Here we compare 6 crystals that contain scandium. We calculate their formation energy and volume per atom with r2SCAN+rVV10+SOC, using the unnamed plane-wave code. The formula gives the mean atomic mass directly, independent of the calculations. These calculations do not show which of the crystals can actually be made, and some are known only on paper.

| crystal | structure | formation energy (eV/atom) | mean atomic mass (u) | volume per atom (Å³) |
|---|---|---|---|---|
| YSc2Al2N5 | Imm2 | -1.684 | 30.3 | 10.9 |
| YSc2Ga2N5 | Imm2 | -1.288 | 38.8 | 11.3 |
| LaSc2N3 | P-3m1 | -1.875 | 45.1 | 13.5 |
| YSc2In2N5 | Imm2 | -1.269 | 47.8 | 12.5 |
| ScInS2 | P6_3/mmc | -1.585 | 56.0 | 22.1 |
| Sc2GeTe4 | R3m | -0.985 | 96.1 | 29.6 |

- We find the largest volume per atom for Sc2GeTe4, at 29.6 Å³, and the smallest volume per atom for YSc2Al2N5, at 10.9 Å³.
- Where the mean atomic mass is higher, the volume per atom tends to be larger too.
- YSc2In2N5 and LaSc2N3 break the tendency. The mean atomic mass is higher for YSc2In2N5 (47.8 u, against 45.1 u), while the volume per atom is smaller for YSc2In2N5 (12.5 Å³, against 13.5 Å³).
- Down the group, the volume per atom goes up steadily: YSc2Al2N5 10.9 Å³, YSc2Ga2N5 11.3 Å³, YSc2In2N5 12.5 Å³.